# Densities of states near the Fermi level of crystals that contain silicon, a worked exercise

The densities of states near the Fermi level of 13 crystals that contain silicon appear in the table that follows. They come from calculations with LDA, carried out in VASP 6.6.1. The crystal structures had been relaxed beforehand with PBE. Unlike the other columns, the mean atomic mass needs no calculation beyond the formula itself.

```
crystal,mean atomic mass (u),DOS within 0.2 eV of the Fermi level (states/eV per atom)
Pd6SiGe2 (P-62m),90.2,0.260
SiSn (R-3m),73.4,0.237
Si4GeSn3 (Cm),67.6,0.040
MoSiGe (I4mm),65.6,0.151
CoAuSi4 (R-3m),61.4,0.359
ZrSi (Pnma),59.7,0.279
Ca3SiGe5 (R3),56.8,0.129
Ni2SiGe (Pmc2_1),54.5,0.302
NiSi (Pnma),43.4,0.255
CoSi2 (fluorite),38.4,0.353
CoSi2 (CdI2 type),38.4,0.552
CoNiSi4 (P4/mmm),38.3,0.205
Si4GeSnC4 (P3m1),35.2,0.142
```

No crystal in the table exceeds the density of states near the Fermi level of CoSi2 (CdI2 type), which is 0.552 states/eV per atom, and none falls below that of Si4GeSn3, which is 0.040 states/eV per atom. Setting the mean atomic mass against the density of states near the Fermi level, we find no consistent pattern in these crystals. Splitting the table, the mean density of states near the Fermi level is 0.367 states/eV per atom for the 4 crystals that contain cobalt and 0.199 states/eV per atom for the remaining ones. A near match in mean atomic mass between CoSi2 (CdI2 type) and CoNiSi4 (38.4 u against 38.3 u) does not carry over to the density of states near the Fermi level, which is 0.552 states/eV per atom for CoSi2 (CdI2 type) and 0.205 states/eV per atom for CoNiSi4.